## Crystals that contain yttrium: calculated volume per atom and density

For 8 crystals that contain yttrium, the table lists the volume per atom and density as computed with MACE-MPA-0. I ran all calculations in MACE 0.3.16.

```
crystal     structure  volume per atom (Å³)  density (g/cm³)
YGa3B3            R3m                 17.00             4.61
Y3ScGaInN6         Cm                 13.14             6.11
LaY2AlO6         P3m1                 13.32             5.48
LaYGa2O6        Fm-3m                 11.67             6.59
YSc6InN8         Pmm2                 12.11             5.02
YAlInN3          P4mm                 12.47             6.05
KYHf2O6          Amm2                 14.04             6.87
YSc2AlN4         Pmmm                 11.66             4.66
```

In terms of density, KYHf2O6 (6.87 g/cm³) and YGa3B3 (4.61 g/cm³) mark the two ends of the set. The density does not follow the volume per atom in any clear way here. Throughout, density is taken as the mean atomic mass (in u) divided by the volume per atom (in Å³), times 1.6605, which gives g/cm³. Averaged over the 3 crystals that contain oxygen, the density is 6.31 g/cm³. The remaining crystals average 5.29 g/cm³.